Densities of states near the Fermi level for a set of crystals that contain tungsten

Calculations with RPBE in GPAW 26.7.0 were carried out for 10 crystals that contain tungsten, and the resulting densities of states near the Fermi level are tabulated below. Before the values were computed, the structures were relaxed with PBEsol. The mean atomic mass is included for reference. It is fixed by the formula and does not come from the calculations.

```
crystal   structure  mean atomic mass (u)  DOS within 0.2 eV of the Fermi level (states/eV per atom)
HfWN2         P-6m2                 97.59                                                       0.31
WMoSi4         C2/m                 65.36                                                       0.08
TiWC           P3m1                 81.24                                                       0.32
WMo2Si6        Immm                 60.47                                                       0.08
TiCr2WC2       P4mm                 59.95                                                       0.60
WMoO5          I4mm                 51.40                                                       0.39
AgIrW2         Pmm2                166.94                                                       0.65
NbW2Ge6        C222                 99.60                                                       0.33
NbAl6W2        C222                 69.16                                                       0.76
W3SnC         Pm-3m                136.45                                                       0.54
```

When the density of states near the Fermi level is compared with the mean atomic mass, no consistent pattern is found for these crystals. The table may be divided into the 3 crystals that contain molybdenum and the others. The mean density of states near the Fermi level is 0.18 states/eV per atom in the first group and 0.50 states/eV per atom in the second.